**Defect formation energy, outward shift of the neighbours and maximum shift of a host atom of carbon vacancies in crystals that contain nitrogen**

Below are the defect formation energy, outward shift of the neighbours and maximum shift of a host atom for 6 carbon vacancies in crystals that contain nitrogen. All values were calculated with PET-MAD-S 1.6 using UPET.

```
crystal,crystal structure,defect,defect formation energy (eV),mean outward shift of neighbours (Å),max. shift of a host atom (Å)
Ta6C2N,P312,"C vacancy (site 2 of 2), cell of 26 atoms",2.5,0.0,0.033
Ta3Nb3C2N4,Cm,"C vacancy (next to 2 Nb and 4 Ta), cell of 35 atoms",0.7,0.0,0.048
TiNb3C2N2,P-6m2,"C vacancy, cell of 31 atoms",1.0,0.0,0.077
HfTi2CN2,Cm,"C vacancy, −1.5% biaxial strain in the (11-20) plane, cell of 23 atoms",1.7,0.1,0.080
Zr4C3N,R-3m,"C vacancy (site 2 of 2), cell of 31 atoms",1.6,0.1,0.085
TaMoCN,P-6m2,"C vacancy, cell of 31 atoms",1.4,0.1,0.133
```

In most cases, a crystal with a larger outward shift of the neighbours also has a larger maximum shift of a host atom.

All defects here are neutral. Their energies refer to atoms exchanged with the pure elements.